## Computed values of density, mean nearest-neighbour distance and density of states near the Fermi level for crystals of three elements

The following values of density, mean nearest-neighbour distance and density of states near the Fermi level were obtained from PBE calculations in SIESTA for 9 crystals of three elements.

```
crystal            density (g/cm³)  mean nearest-neighbour distance (Å)  DOS within 0.2 eV of the Fermi level (states/eV per atom)
Li2MgIn (Heusler)             3.33                               2.9160                                                       0.31
In3P2N (Immm)                 6.18                               2.5492                                                       0.30
Al4CoNi3 (R-3m)               5.90                               2.4873                                                       0.51
Pd2SiGe (P2_1/m)              8.19                               2.4851                                                       0.30
NiPtGe2 (P2_1/m)             10.71                               2.4288                                                       0.38
Ti4TaC5 (I4/mmm)              6.87                               2.1544                                                       0.22
Zr2Ti3N5 (I4/mmm)             6.09                               2.1515                                                       0.43
Si3Sn2C3 (R3m)                4.26                               2.0865                                                       0.20
CdCu3O4 (Pm)                  6.05                               1.9801                                                       0.81
```

- In this set of crystals, the density of states near the Fermi level does not follow the density in any recognizable way.
- Although the density of Zr2Ti3N5 (6.09 g/cm³) is close to that of CdCu3O4 (6.05 g/cm³), their density of states near the Fermi level differs clearly: 0.43 states/eV per atom against 0.81 states/eV per atom.
- Among these crystals, the density of NiPtGe2 is the highest, at 10.71 g/cm³. That of Li2MgIn is the lowest, at 3.33 g/cm³.

PBE usually gives volumes slightly larger than measured, and hence densities slightly too low.